## Calculated volume per atom and density of crystals that contain antimony

So far, 19 crystals that contain antimony have been calculated with PBE in VASP, and their volume per atom and density are listed in the table. As for the mean atomic mass, it is given by the formula rather than computed.

```
crystal      structure  mean atomic mass (u)  volume per atom (Å³)  density (g/cm³)
NbSb3       Cu3Au type                   115                  24.1             7.90
Al3Sb2P         P4/mmm                    59                  20.2             4.88
In2SbN3           I4mm                    66                  15.8             6.89
Na4TmSb          F-43m                    64                  29.1             3.64
Sn2Sb2Te        P6/mmm                   122                  32.8             6.17
Ba3SbS2         P6/mmm                   100                  39.4             4.20
Sb2TeO4           Cmmm                    62                  17.4             5.92
ScAl2Sb2As      P6/mmm                    70                  23.4             4.95
PtSb4            Im-3m                   136                  28.2             8.03
In2SbSe3         P-4m2                    98                  26.6             6.13
Al2GaSb3        P6_3mc                    81                  30.1             4.50
GaIn3Sb2N2        P3m1                    86                  20.7             6.87
Sb2S            P4/mmm                    92                  27.1             5.64
Na3Sb            Im-3m                    48                  30.6             2.59
Ga2SbAs            R3m                    84                  26.9             5.18
PtSb         rock salt                   158                  21.2            12.41
SbS3            P6/mmm                    54                  21.5             4.21
AlGa3Sb4         I-42m                    90                  30.0             5.00
In3Sb2As        P6/mmm                   110                  26.5             6.92
```

Looking across the table, mean atomic mass and density tend to rise together, although the trend is not strict. Against this trend, Ba3SbS2 has a higher mean atomic mass than In2SbN3 (100 u and 66 u), but its density of 4.20 g/cm³ is lower than the 6.89 g/cm³ of In2SbN3. The lower density of Ba3SbS2 compared with In2SbN3 comes from the volume per atom, 39.4 Å³ against 15.8 Å³. That outweighs the heavier atoms of Ba3SbS2, since density is mean atomic mass divided by volume per atom. At 12.41 g/cm³, the density of PtSb is the highest in the set, while Na3Sb comes lowest with 2.59 g/cm³. Volumes from PBE are usually slightly larger than measured ones, which makes the densities slightly too low.